# Crystals of space group R-3 and their calculated band gap and volume per atom

The following table holds calculated values. It gives the band gap and volume per atom for 7 crystals of space group R-3. The calculations used r2SCAN in the unnamed code. The mean atomic mass is not a result of the calculations. It follows from the formula of each crystal.

```
crystal	band gap (eV)	volume per atom (Å³)	mean atomic mass (u)
Y3Au4	0.0	22.3	150.66
InMo6S8	0.0	18.6	63.13
ZnGeSe3	0.2	23.4	74.98
LiBiO3	1.7	12.4	52.78
LiSbO3	3.8	11.3	35.34
LiAsO3	4.6	9.5	25.97
CaZnC2O6	4.8	10.7	22.55
```

Where the band gap is larger, the mean atomic mass is usually lower. Compare ZnGeSe3 with InMo6S8. The band gap is larger for ZnGeSe3 (0.2 eV against 0.0 eV). The mean atomic mass is higher for ZnGeSe3 (74.98 u against 63.13 u). This runs against the tendency.